The table lists elastic constant C33, longitudinal speed of sound and maximum zone-centre phonon frequency without LO shift for 14 crystals of space group P4/mmm. All values were calculated at the PET-MAD-S 1.6 level with UPET.

| crystal | C33 (GPa) | longitudinal speed of sound (km/s) | max. phonon at Γ, no LO shift (cm⁻¹) |
|---|---|---|---|
| Al5PtW2 | 285.93 | 5.41 | 358.6 |
| Sr2PH | 101.42 | 4.79 | 875.1 |
| MgZn3Sb2S | 139.37 | 4.04 | 292.5 |
| Al5RuW2 | 288.19 | 5.66 | 378.0 |
| TaSF2 | 370.23 | 5.60 | 535.2 |
| Cd3PtTeSe3 | 152.36 | 3.68 | 175.3 |
| TiInRu2 | 284.21 | 5.40 | 301.4 |
| LaPd2Sn | 103.27 | 3.37 | 148.9 |
| LaYP2 | 190.76 | 5.62 | 255.8 |
| TaNb2AlW4 | 299.43 | 4.77 | 298.0 |
| K2PdF4 | 41.56 | 3.56 | 524.5 |
| NaAgBr2 | 63.15 | 3.31 | 175.9 |
| TiTaRu2 | 242.06 | 4.75 | 235.2 |
| YScN2 | 346.92 | 8.19 | 514.2 |

- In most cases, the higher the longitudinal speed of sound, the higher the elastic constant C33.
- LaYP2 departs from the tendency relative to TaNb2AlW4: longitudinal speed of sound 5.62 km/s against 4.77 km/s, elastic constant C33 190.76 GPa against 299.43 GPa. Its elastic constant C33 is thus lower although its longitudinal speed of sound is higher.
- Of all entries, YScN2 has the highest longitudinal speed of sound, at 8.19 km/s, and NaAgBr2 the lowest, at 3.31 km/s.

The data say nothing about whether the crystals can be prepared. Some of them are purely hypothetical.